# Mean nearest-neighbour distance, band gap and surface energy for a set of films with (001) faces

We consider here 11 films with (001) faces, whose mean nearest-neighbour distance, band gap and surface energy were computed with r2SCAN in VASP 6.6.1 and are listed in the table that follows.

\begin{tabular}{lrrrrr}
\hline
crystal & crystal structure & film & mean nearest-neighbour distance (Å) & band gap (eV) & surface energy (J/m²) \\
\hline
Al2Ge2O7(001) & C2/c & 4.6 Å & 1.690 & 4.01 & 1.6 \\
AlN(001) & rock salt & 18.2 Å & 2.011 & 3.87 & 1.6 \\
ZrTiO4(001) & C2/m & 21.7 Å & 1.936 & 3.04 & 1.4 \\
CuAg(001) & P2\_1/m & 6.0 Å & 2.527 & 0.00 & 1.2 \\
MgZnO2(001) & I4\_1/amd & 10.6 Å & 2.095 & 1.98 & 0.9 \\
Ni3Se4(001) & C2/m & 10.5 Å & 2.314 & 0.00 & 0.9 \\
Cd(001) & I4/mmm & 4.3 Å & 3.059 & 0.00 & 0.8 \\
CuAgAu2Sn2(001) & Immm & 6.8 Å & 2.827 & 0.00 & 0.7 \\
PdF2(001) & rutile & 3.5 Å & 1.926 & 0.23 & 0.6 \\
YSb(001) & rock salt & 18.4 Å & 3.073 & 0.00 & 0.6 \\
Ag2CO3(001) & P2\_1/m & 4.9 Å & 1.557 & 1.80 & 0.5 \\
\hline
\end{tabular}

Although the mean nearest-neighbour distance of ZrTiO4(001), 1.936 Å, is close to that of PdF2(001), 1.926 Å, their band gaps differ markedly, at 3.04 eV and 0.23 eV. The mean nearest-neighbour distance and the band gap broadly move in opposite directions: where the one is larger, the other is usually smaller. Compare AlN(001) with Ag2CO3(001). With 2.011 Å against 1.557 Å, AlN(001) has a larger mean nearest-neighbour distance, yet its band gap of 3.87 eV is larger than the 1.80 eV of Ag2CO3(001). If one separates the 4 crystals that contain oxygen from the others, the mean band gap is 2.71 eV in the first group and 0.59 eV in the second.